Crystals of space group P6_3/mmc that contain manganese, calculated volume per atom, formation energy and net spin moment per atom

This page collects calculated volume per atom, formation energy and net spin moment per atom for 13 crystals of space group P6_3/mmc that contain manganese. The calculations used PBEsol in VASP 6.6.1.

| crystal | volume per atom (Å³) | formation energy (eV/atom) | net moment per atom (μB) |
|---|---|---|---|
| TaMn2 | 12.7 | -0.2727 | 0.074 |
| HfMn2 | 13.5 | -0.3096 | 0.196 |
| MnBeN2 | 7.0 | -0.4802 | 0.250 |
| BaMnS3 | 20.8 | -1.2571 | 0.590 |
| BaMnO3 | 13.5 | -2.3475 | 0.597 |
| ScMnO3 | 10.9 | -2.6577 | 0.747 |
| MnSbO3 | 12.7 | -1.3642 | 0.795 |
| Mn3Si | 10.9 | -0.2707 | 0.992 |
| MnNi2Sb | 14.1 | -0.0835 | 1.030 |
| Mn3Ge | 11.5 | -0.0952 | 1.103 |
| Mn3Sn | 13.2 | 0.1016 | 1.246 |
| MnFeSn | 14.2 | 0.1456 | 1.414 |
| MnSb | 24.7 | 0.3712 | 1.868 |

- The formation energy ranges from -2.6577 eV/atom for ScMnO3 to 0.3712 eV/atom for MnSb.
- The net spin moment per atom tends to follow the formation energy. Higher values of one mostly come with higher values of the other.
- An example against the trend: TaMn2 has a formation energy of -0.2727 eV/atom, ScMnO3 one of -2.6577 eV/atom. The net spin moment per atom of TaMn2 is 0.074 μB, which is smaller than 0.747 μB for ScMnO3.